# Table of maximum atomic spin moment, formation energy and band gap on the k-point mesh for crystals of three elements

We calculate the maximum atomic spin moment, formation energy and band gap on the k-point mesh of 19 crystals of three elements with PBE+U, using VASP 6.6.1, and collect the results in the table below. Zero stands for any gap under 0.1 eV. Note the difference in origin: the calculations give the other values, while the formula gives the mean atomic mass.

| crystal | max. spin moment of an atom (μB) | mean atomic mass (u) | formation energy (eV/atom) | gap on the k-point mesh (eV) |
|---|---|---|---|---|
| Eu3ReC7 (Cmcm) | 6.73 | 66 | 0.361 | 0.0 |
| EuCo9Ge2 (I4_1/amd) | 6.69 | 69 | -0.050 | 0.0 |
| Gd2Ga2Co15 (R-3m) | 7.03 | 70 | -0.109 | 0.0 |
| GdAu9Si2 (I4_1/amd) | 6.91 | 166 | -0.173 | 0.0 |
| Gd3Cd8Ir4 (Fm-3m) | 6.95 | 143 | -0.244 | 0.0 |
| GdCo4B (P6/mmm) | 7.01 | 67 | -0.270 | 0.0 |
| GdNi4Sn2 (P4_2/mnm) | 6.95 | 90 | -0.280 | 0.0 |
| Eu2AlSi (C2/c) | 6.74 | 90 | -0.347 | 0.0 |
| GdNi9As5 (P6_3/mmc) | 6.94 | 71 | -0.398 | 0.0 |
| EuIr2As2 (P3_221) | 6.72 | 137 | -0.612 | 0.3 |
| GdY2Ge4 (Cmcm) | 6.93 | 89 | -0.789 | 0.0 |
| GdIrGe (Pnma) | 6.91 | 141 | -0.858 | 0.0 |
| Ni5ReO8 (Cm) | 1.82 | 43 | -1.361 | 0.0 |
| LiCo5O8 (Pmna) | 2.93 | 31 | -1.408 | 0.8 |
| Fe2GeO5 (Cmc2_1) | 4.24 | 33 | -1.704 | 2.2 |
| Cr2PtO5 (Cmcm) | 2.91 | 47 | -1.710 | 0.3 |
| Ca2Ni3O5 (Immm) | 1.75 | 34 | -1.881 | 0.0 |
| Co3SiO5 (Pmn2_1) | 2.71 | 32 | -1.899 | 1.9 |
| RbCr4F13 (I-4) | 2.92 | 30 | -2.863 | 2.5 |

In general, a higher formation energy goes with a larger maximum atomic spin moment in this table. EuCo9Ge2 and GdNi9As5 go against the tendency. The formation energy of EuCo9Ge2 is higher (-0.050 eV/atom, compared with -0.398 eV/atom), and still its maximum atomic spin moment is smaller: 6.69 μB compared with 6.94 μB. Of all entries, Gd2Ga2Co15 shows the largest maximum atomic spin moment (7.03 μB) and Ca2Ni3O5 the smallest (1.75 μB).